# Table: surface energy, density of states near the Fermi level and mean nearest-neighbour distance of films that contain ruthenium

This entry records the surface energy, density of states near the Fermi level and mean nearest-neighbour distance of 9 films that contain ruthenium. The values came from PBEsol calculations run in VASP.

\begin{tabular}{lrrrrr}
\hline
crystal & crystal structure & film & surface energy (J/m²) & DOS within 0.2 eV of the Fermi level (states/eV per atom) & mean nearest-neighbour distance (Å) \\
\hline
TiRuO4(001) & P2\_1/c & 4.9 Å & 1.26 & 0.4 & 1.8468 \\
RuO2(001) & rutile & 6.2 Å & 1.97 & 0.6 & 1.8546 \\
Ir3RuO8(100) & Cmmm & 9.5 Å & 1.61 & 0.6 & 1.9471 \\
AlRu(110) & CsCl type & 8.5 Å & 2.53 & 0.9 & 2.5645 \\
LaMnRuSi2(100) & I-4m2 & 4.1 Å & 1.96 & 0.9 & 2.4930 \\
RuMo(100) & C2 & 14.0 Å & 3.08 & 1.0 & 2.5743 \\
RuP(100) & Pnma & 5.5 Å & 2.54 & 1.1 & 2.2976 \\
Ni2Cu2Ru(001) & C2/m & 8.1 Å & 2.10 & 1.1 & 2.4440 \\
RhRu(11-20) & R-3m & 5.3 Å & 3.11 & 1.5 & 2.5302 \\
\hline
\end{tabular}

In most cases, a crystal with a higher surface energy also showed a higher density of states near the Fermi level. One case ran the other way: RuMo(100), with the higher surface energy (3.08 J/m² against 2.10 J/m² for Ni2Cu2Ru(001)), had a density of states near the Fermi level of 1.0 states/eV per atom, lower than the 1.1 states/eV per atom of Ni2Cu2Ru(001). Although the surface energy was almost equal for RuMo(100) and RhRu(11-20) (3.08 J/m², 3.11 J/m²), the density of states near the Fermi level was 1.0 states/eV per atom for RuMo(100) and 1.5 states/eV per atom for RhRu(11-20).